### A table of point defects in crystals that contain iridium and their distance to the site's neighbours, substitution energy, change in volume per atom and density of states near the Fermi level

This table collects 7 point defects in crystals that contain iridium together with their distance to the site's neighbours, substitution energy, change in volume per atom and density of states near the Fermi level. The values come from calculations with PBEsol, run in the unnamed code.

| crystal | crystal structure | defect | mean distance to neighbours (Å) | substitution energy (eV) | change in volume (%) | DOS within 0.4 eV of the Fermi level (states/eV per atom) |
|---|---|---|---|---|---|---|
| Ir3Te4Se4 | P-1 | S-doped, cell of 33 atoms | 2.4533 | 0.1 | -0.473 | 0.347 |
| NbVIr2O8 | Pmmm | N-doped, cell of 24 atoms | 1.9411 | 2.7 | 0.088 | 0.453 |
| IrO2 | rutile | Pt-doped, cell of 24 atoms | 1.9960 | 1.1 | 0.359 | 0.461 |
| VIr3 | I4/mmm | Ag-doped, cell of 32 atoms | 2.7452 | 1.5 | 0.630 | 0.773 |
| Al4CoCu2Ir | Cmm2 | Pd-doped, cell of 32 atoms | 2.6697 | -1.1 | 0.793 | 0.114 |
| AlIr | CsCl type | Au-doped, cell of 32 atoms | 2.6265 | 2.1 | 1.176 | 0.374 |
| Ti3In3Ir2 | P-62m | Sc-doped, cell of 24 atoms | 2.9252 | -0.3 | 1.218 | 0.514 |

As a general tendency, the distance to the site's neighbours is larger where the change in volume per atom is larger. Here is one case that does not fit: the change in volume per atom is 1.176 % for Au-doped AlIr and 0.630 % for Ag-doped VIr3, while the distance to the site's neighbours is 2.6265 Å for Au-doped AlIr and 2.7452 Å for Ag-doped VIr3, so Au-doped AlIr has the smaller distance to the site's neighbours of the two. Of all the crystals in the table, Sc-doped Ti3In3Ir2 has the largest change in volume per atom, 1.218 %, and S-doped Ir3Te4Se4 has the smallest, -0.473 %. The defects are neutral. Their energies assume that atoms are exchanged with the pure elements.